**Results for crystals that contain oxygen: calculated band gap and effective hole mass**

The 9 crystals that contain oxygen considered here were each calculated with r2SCAN+rVV10, using VASP 6.6.1, and their band gap and effective hole mass are collected in the table. All structures were first relaxed using PBEsol, and the present calculations were performed on these relaxed structures. These calculations do not indicate whether each crystal can be produced. Some of the crystals considered exist only on paper.

```
crystal       structure  band gap (eV)  hole mass (mₑ)
ZrO2             Pca2_1           4.40           1.998
Sc3TaO7          C222_1           3.88           1.939
HfSiSn2O8          Cmm2           2.66           1.656
Si2SnPbO8          Pmmm           1.43           1.487
Li2La2Ti3O10     I4/mmm           2.52           1.435
TiSi3O8            Immm           2.24           1.414
SnSO              P2_13           0.53           1.378
ZrSO              P2_13           2.83           0.645
SiTeO4             Cmmm           0.36           0.501
```

Crystals with a larger effective hole mass tend to have a larger band gap as well, although the trend is not without exceptions. One departure from the trend concerns Si2SnPbO8 and ZrSO. With 1.487 mₑ against 0.645 mₑ, Si2SnPbO8 has the larger effective hole mass, but its band gap (1.43 eV) is smaller than that of ZrSO (2.83 eV). Crystals that contain tin, 3 in number, show a mean band gap of 1.54 eV, while the others show 2.71 eV. With a band gap of 4.40 eV, ZrO2 stands at the top of the set. SiTeO4 stands at the bottom, with 0.36 eV.